**Calculated maximum gap near the Fermi level, distance to the site's neighbours and change in volume per atom of point defects in crystals that contain sulfur**

For 14 point defects in crystals that contain sulfur, the maximum gap near the Fermi level, distance to the site's neighbours and change in volume per atom were calculated with PBE, using VASP, and are given below.

```
crystal    crystal structure                                             defect  max. gap near the Fermi level (eV)  mean distance to neighbours (Å)  change in volume (%)
SnPb3S4               P4/mmm                                              25% I                                0.41                            3.215                 12.68
CdS                 wurtzite                         Br-doped, cell of 36 atoms                                1.05                            2.898                  2.45
NaS                 P6_3/mmc                         Br-doped, cell of 32 atoms                                1.29                            2.902                  2.13
SnPb4S5                 R-3m                                           6.67% Br                                0.28                            3.210                  2.11
Sn2SeS3                 Ima2                         Bi-doped, cell of 24 atoms                                0.27                            2.809                  1.90
CdHgTeS                 Pmm2                         Bi-doped, cell of 32 atoms                                0.23                            2.899                  1.89
LiGdSO                P4/nmm    25% Zn, −0.5% biaxial strain in the (001) plane                                2.78                            2.584                  1.75
Zn6SeS5                 P3m1                         Cd-doped, cell of 36 atoms                                1.43                            2.534                  1.48
CdZnS2                  P3m1                         In-doped, cell of 32 atoms                                1.13                            2.547                  1.05
FeS2                    Pa-3                         Co-doped, cell of 24 atoms                                0.35                            2.276                  0.11
ZnS                 wurtzite                                              25% P                                1.07                            2.393                 -0.09
MgCdTeS                   Cm  25% Al, −0.5% biaxial strain in the (11-20) plane                                0.91                            2.601                 -0.92
GeSnTeS                  R3m                          P-doped, cell of 28 atoms                                0.35                            2.787                 -2.66
Zn4Te2SeS               Amm2                                             25% Cu                                0.38                            2.485                 -3.61
```

In most cases, a larger distance to the site's neighbours went with a larger change in volume per atom. One counterexample was P-doped GeSnTeS, whose distance to the site's neighbours of 2.787 Å was larger than that of Cd-doped Zn6SeS5, at 2.534 Å. Its change in volume per atom, -2.66 %, was nevertheless smaller than the 1.48 % found for Cd-doped Zn6SeS5. A further exception was found for SnPb4S5 with 6.67% Br and Br-doped CdS: SnPb4S5 with 6.67% Br had the larger distance to the site's neighbours (3.210 Å against 2.898 Å), yet its change in volume per atom was smaller than that of Br-doped CdS (2.11 % against 2.45 %). No crystal in the table had a distance to the site's neighbours above that of SnPb3S4 with 25% I, which was 3.215 Å, or below that of Co-doped FeS2, which was 2.276 Å.